Table of maximum gap near the Fermi level and substitution energy for point defects in crystals that contain nitrogen

We calculated the maximum gap near the Fermi level and substitution energy of 8 point defects in crystals that contain nitrogen. The method was PBEsol, and the program was Quantum ESPRESSO. The results are in the table.

\begin{tabular}{lrrrr}
\hline
crystal & crystal structure & defect & max. gap near the Fermi level (eV) & substitution energy (eV) \\
\hline
NaPN2 & I-42d & Sb-doped, cell of 32 atoms & 3.458 & 4.202 \\
Y2Sc2AlN5 & R3m & Ca-doped, cell of 30 atoms & 0.255 & 2.377 \\
Ga2InN3 & I-4m2 & Sn-doped, +2\% biaxial strain in the (001) plane, cell of 30 atoms & 0.383 & 1.712 \\
BN & – & O-doped, sheet, cell of 32 atoms & 4.455 & 1.698 \\
AlBN2 & P3m1 & Sc-doped, −2\% biaxial strain in the (0001) plane, cell of 32 atoms & 2.780 & 1.539 \\
GaN & wurtzite & Mg-doped, cell of 36 atoms & 1.949 & 1.197 \\
YGa2InN4 & I-4 & Hf-doped, cell of 32 atoms & 1.301 & 0.356 \\
Al3GaIn2N6 & Cm & Zr-doped, cell of 36 atoms & 1.656 & -1.866 \\
\hline
\end{tabular}

- In these crystals, the maximum gap near the Fermi level did not follow the substitution energy in any clear way.
- The maximum gap near the Fermi level ranged from 0.255 eV for Ca-doped Y2Sc2AlN5 to 4.455 eV for O-doped BN.
- Sn-doped Ga2InN3 and O-doped BN had nearly the same substitution energy, 1.712 eV and 1.698 eV. Their maximum gap near the Fermi level differed clearly: 0.383 eV against 4.455 eV.
- Among the crystals that contain indium, 3 in all, the maximum gap near the Fermi level averaged 1.113 eV. The remaining crystals averaged 2.579 eV.

The defects carried no charge. Their energies assumed atoms were exchanged with the pure elements.